This table covers 8 crystals of space group F-43m. Its columns give the Fermi velocities. The numbers come from SCAN calculations run in VASP. Before these calculations, the structures were relaxed. The method used for that step was PBEsol. The column with the mean atomic mass needs no calculation. You can get it from the formula alone.

| crystal | mean Fermi velocity (×10⁵ m/s) | mean atomic mass (u) |
|---|---|---|
| TiAlAgPd | 2.5 | 72.28 |
| TiAgPdSi | 2.8 | 72.56 |
| TiGaAgPd | 3.3 | 82.97 |
| TiInAgPd | 3.3 | 94.24 |
| GaInAgPt | 7.5 | 121.87 |
| NaInPtPb | 9.1 | 135.02 |
| LiAlAuPb | 9.6 | 109.52 |
| Zn2CdSn | 10.5 | 90.47 |

There is a tendency in the table. Crystals with a higher Fermi velocity generally show a higher mean atomic mass. It holds for most crystals, but not necessarily for all. Take Zn2CdSn and GaInAgPt as a counterexample. Their Fermi velocity values are 10.5 ×10⁵ m/s and 7.5 ×10⁵ m/s. Their mean atomic mass values are 90.47 u and 121.87 u. So Zn2CdSn has the higher Fermi velocity, but its mean atomic mass is lower. Take the 4 crystals that contain palladium. Their Fermi velocity averages 3.0 ×10⁵ m/s. The other crystals average 9.2 ×10⁵ m/s.